**The band gaps of crystals that contain chlorine**

We calculated the band gaps for 7 crystals that contain chlorine with optB88-vdW in CP2K. The results are given in the table. The calculations started from structures that had been relaxed with PBE+D3(BJ). We obtained the mean atomic mass from the formula of each crystal, not from the calculations.

```
crystal,structure,mean atomic mass (u),band gap (eV)
Re3Se4Cl,P-1,114,1.025
HfCl4,P2/c,64,3.968
HfCl2F2,Cmmm,57,3.227
SnCl4,P2/c,52,2.202
Ag2PH2Cl,Pm,47,0.815
Na2PH2Cl,Pm,19,0.000
Li2PH2Cl,Pm,14,0.000
```

The table showed a tendency for the mean atomic mass to be higher in crystals whose band gap was larger. This did not hold for HfCl2F2 and Re3Se4Cl. Although the band gap was larger for HfCl2F2 (3.227 eV) than for Re3Se4Cl (1.025 eV), the mean atomic mass of HfCl2F2 (57 u) was lower than that of Re3Se4Cl (114 u).